### Band gap, ionisation energy and electron affinity of films that contain magnesium, calculated values

Using VASP 6.6.1 with HSEsol, the band gap, ionisation energy and electron affinity were calculated for 18 films that contain magnesium, and the results are collected below. Prior to these calculations, all structures were relaxed using PBEsol.

```
crystal,crystal structure,film,band gap (eV),ionisation energy (eV),electron affinity (eV)
MgHgTeSe(11-20),P3m1,4.4 Å,2.9,6.4,3.54
MgHfTiO5(100),C2/m,10.0 Å,4.2,8.5,4.29
Mg3ZnO4(11-20),R-3m,7.5 Å,2.8,5.7,2.87
MgZnTe2(11-20),R3m,6.6 Å,2.5,6.0,3.47
MgZn2O3(110),–,"9 Å, Mg at the surface",2.3,5.4,3.11
Mg2Si2SeO5(100),–,"12 Å, Se at the surface",1.8,4.6,2.84
MgGeO3(0001),R-3,9.2 Å,5.5,7.1,1.64
Mg3P2(11-20),P-3m1,6.2 Å,1.3,5.0,3.74
MgSiAs2(110),I-42d,6.3 Å,0.9,5.6,4.65
Mg2Pt3O8(0001),R-3m,14.5 Å,3.0,8.2,5.19
MgZn3O4(11-20),R3m,8.1 Å,3.2,6.9,3.79
Mg2Si2SO5(100),–,"12 Å, S at the surface",3.7,6.7,2.98
MgSiO3(100),–,"12 Å, O at the surface",6.3,9.1,2.75
Mg4Sb2O(001),I4/mmm,21.6 Å,0.3,4.6,4.36
MgFeF4(100),Cmmm,10.0 Å,2.2,6.0,3.75
MgZn2S3(11-20),R3m,3.8 Å,4.4,7.2,2.85
MgZnNF(11-20),P-6m2,5.3 Å,2.4,5.3,2.89
Li2MgPb(0001),P6_3/mmc,4.3 Å,0.7,3.1,2.33
```

The largest band gap in the table belongs to MgSiO3(100) (6.3 eV). The smallest belongs to Mg4Sb2O(001) (0.3 eV). As a rule, though not without exception, the crystals with a higher ionisation energy also show a larger band gap. MgHfTiO5(100) and MgGeO3(0001) run against this tendency. The ionisation energy of MgHfTiO5(100) is higher (8.5 eV against 7.1 eV), yet its band gap is smaller (4.2 eV against 5.5 eV).